**Transverse speed of sound and Drude plasma energy in crystals that contain calcium**

Calculated with PBEsol in VASP: transverse speed of sound and Drude plasma energy of 6 crystals that contain calcium.

```
crystal	transverse speed of sound (km/s)	Drude plasma energy (eV)
CaSi2 (I4_1/amd)	3.62	4.041
CaSi2 (CdI2 type)	3.60	3.366
CaNi2As2 (I4/mmm)	2.65	4.822
CaCu5 (P6/mmm)	2.60	6.602
CaNi2Ge2 (I4/mmm)	2.57	5.312
CaPb (P4/mmm)	1.67	6.252
```

Of all entries, CaSi2 (I4_1/amd) shows the highest transverse speed of sound (3.62 km/s) and CaPb the lowest (1.67 km/s). The table shows a tendency: a higher Drude plasma energy goes mostly with a lower transverse speed of sound. The tendency does not always hold. For CaSi2 (I4_1/amd), the Drude plasma energy is higher than for CaSi2 (CdI2 type) (4.041 eV against 3.366 eV), and still its transverse speed of sound is higher (3.62 km/s against 3.60 km/s).